## Density, formation energy and volume per atom calculated for crystals that contain yttrium

Calculations with PET-MAD-S 1.6 in UPET 0.3.1 provided the density, formation energy and volume per atom of the 11 crystals that contain yttrium listed here.

```
crystal     structure  density (g/cm³)  formation energy (eV/atom)  volume per atom (Å³)
Y3AgAs2Te2      P-4m2             5.14                     -1.1201                  31.5
Y3ScAl2N6        Pmmm             5.02                     -1.5083                  12.4
YSc2Ga3N6          Cm             5.83                     -1.0862                  11.2
KYPt2As2         Pmm2             8.42                     -0.8727                  21.9
YPd2Sb2        P4/nmm             8.19                     -0.7671                  22.1
Y3Ga2InN6          Cm             6.56                     -1.0128                  12.8
Y3Sc6GaN10       Amm2             5.02                     -1.8791                  12.3
LaYPt4Pb4        P4mm            12.41                     -0.5607                  24.6
Y2CdSe4        spinel             4.98                     -1.7922                  28.9
Y2ScIn3N6          Pm             5.89                     -0.9840                  15.3
LaLuY2N3F3         Pm             6.32                     -2.7612                  15.5
```

Among these crystals, the density is highest for LaYPt4Pb4, at 12.41 g/cm³, and lowest for Y2CdSe4, at 4.98 g/cm³. In general, the density is higher where the formation energy is higher. Y3AgAs2Te2 does not follow this tendency: its formation energy is higher than that of LaLuY2N3F3 (-1.1201 eV/atom compared with -2.7612 eV/atom), yet its density is lower (5.14 g/cm³ compared with 6.32 g/cm³).